Computed shear modulus and elastic constant C12 for a set of crystals that contain iridium

This table gives shear modulus and elastic constant C12 for 8 crystals that contain iridium. The values are not measured. They were calculated with HSE06, using the unnamed code.

| crystal | structure | shear modulus (GPa) | C12 (GPa) |
|---|---|---|---|
| NbRhIr2 | P4/mmm | 216 | 210.92 |
| Ti2Co3Ir3 | R-3m | 164 | 169.72 |
| TiMnIrGe | F-43m | 138 | 158.90 |
| Ir3Ge | I4/mcm | 138 | 228.38 |
| AlIrO4 | I4_1md | 135 | 68.52 |
| Ta2Al3Ir | P6_3/mmc | 119 | 119.43 |
| IrSn | P6/mmm | 90 | 138.01 |
| PdIrO2 | R-3m | 65 | 137.48 |

Crystals with a higher shear modulus mostly have a higher elastic constant C12 as well. This is a tendency, not a strict rule. AlIrO4 and IrSn do not follow this tendency. AlIrO4 has the higher shear modulus (135 GPa against 90 GPa), but its elastic constant C12 is lower (68.52 GPa against 138.01 GPa). The shear modulus is highest for NbRhIr2, at 216 GPa, and lowest for PdIrO2, at 65 GPa.